# Density, formation energy and volume per atom for crystals that contain silver

This table holds density, formation energy and volume per atom of 13 crystals that contain silver. None of it is measured. I calculated everything with MACE-MPA-0 in MACE 0.3.16. The mean atomic mass is not a calculated result. It follows from the formula.

\begin{tabular}{lrrrrr}
\hline
crystal & structure & density (g/cm³) & mean atomic mass (u) & formation energy (eV/atom) & volume per atom (Å³) \\
\hline
Ag6SbAsO8 & P23 & 6.43 & 61 & -0.72 & 15.678 \\
TiAg2WS6 & R3 & 5.38 & 64 & -0.41 & 19.739 \\
ZnAg2SnS4 & Ama2 & 4.64 & 66 & -0.37 & 23.648 \\
Ni2Cu3Ag & Pm & 9.13 & 69 & 0.11 & 12.612 \\
Ga2CoAg & Amm2 & 7.49 & 77 & 0.03 & 16.972 \\
Ga2Fe3Ag3 & Pmmm & 8.70 & 79 & 0.14 & 15.049 \\
RbCuAgBr4 & P4/nmm & 3.80 & 82 & -0.79 & 36.013 \\
Ta2CuAgS4 & P3m1 & 7.77 & 83 & -0.75 & 17.672 \\
FeAg3 & Fm-3m & 9.35 & 95 & 0.35 & 16.850 \\
GaAg2 & P-62m & 9.11 & 95 & -0.06 & 17.340 \\
Cd3Ni2Ag2Sn3 & Pm & 8.28 & 103 & -0.03 & 20.582 \\
GaAgTe2 & R3m & 5.54 & 108 & -0.24 & 32.424 \\
In2AgAu6Pd & P3m1 & 12.89 & 163 & -0.08 & 20.935 \\
\hline
\end{tabular}

The density is highest for In2AgAu6Pd, with 12.89 g/cm³, and lowest for RbCuAgBr4, with 3.80 g/cm³. A higher density tends to go with a higher formation energy, though not in every case. In2AgAu6Pd and Ga2Fe3Ag3 go against this. In2AgAu6Pd has the higher density (12.89 g/cm³ against 8.70 g/cm³), yet its formation energy is lower: -0.08 eV/atom against 0.14 eV/atom.